# Crystals that contain nitrogen compared by formation energy, bulk modulus and elastic constant C44

The table lists the formation energy, bulk modulus and elastic constant C44 of 17 crystals that contain nitrogen, calculated with PET-OMAD-S in UPET 0.3.1.

```
crystal            formation energy (eV/atom)  bulk modulus (GPa)  C44 (GPa)
HfTiMoN3 (P3m1)                       −1.3749               253.2      158.8
Ga3InN4 (P-43m)                       −0.4166               165.4      114.0
ZnSiN2 (P-6m2)                        −0.1575               210.6      134.6
CuRh2N2Cl2 (R3m)                       0.0974               120.5       20.5
Zr3MoN4 (P-6m2)                       −1.5195               254.8      121.9
NaYZnN2 (I4mm)                        −0.6381                88.8       22.1
TiNbN2 (R3m)                          −1.2362               216.2       45.5
HfTi3N4 (Pm-3m)                       −1.9313               247.0      115.8
Li2PbSbN (P4/mmm)                     −0.0124                54.6       11.5
ZrVCN (R3m)                           −1.1049               253.2      178.1
Zr3Ge3N8 (R-3m)                       −0.7535               208.3       90.4
Zr3Si3N8 (P-6)                        −1.2103               116.4       34.7
Zr2VCN2 (I4mm)                        −1.2948               238.3      105.5
V3B3N8 (P-6)                          −0.7155               211.5       54.7
V3MoN4 (P-6m2)                        −1.2299               324.5      229.8
Zr3CN (R3c)                           −1.2037               151.1       91.3
Ga2PN (R3m)                           −0.2527               108.4       53.1
```

Of all the entries, CuRh2N2Cl2 has the highest formation energy, at 0.0974 eV/atom. The lowest is that of HfTi3N4, at −1.9313 eV/atom. Where the formation energy is higher, the bulk modulus is mostly lower. The tendency does not hold for ZnSiN2 and Zr3Si3N8. Although ZnSiN2 has the higher formation energy of the two (−0.1575 eV/atom, −1.2103 eV/atom), its bulk modulus of 210.6 GPa is higher than the 116.4 GPa of Zr3Si3N8. V3MoN4 and HfTi3N4 are a further exception. V3MoN4 has the higher formation energy (−1.2299 eV/atom against −1.9313 eV/atom), yet its bulk modulus of 324.5 GPa is higher than that of HfTi3N4, which is 247.0 GPa.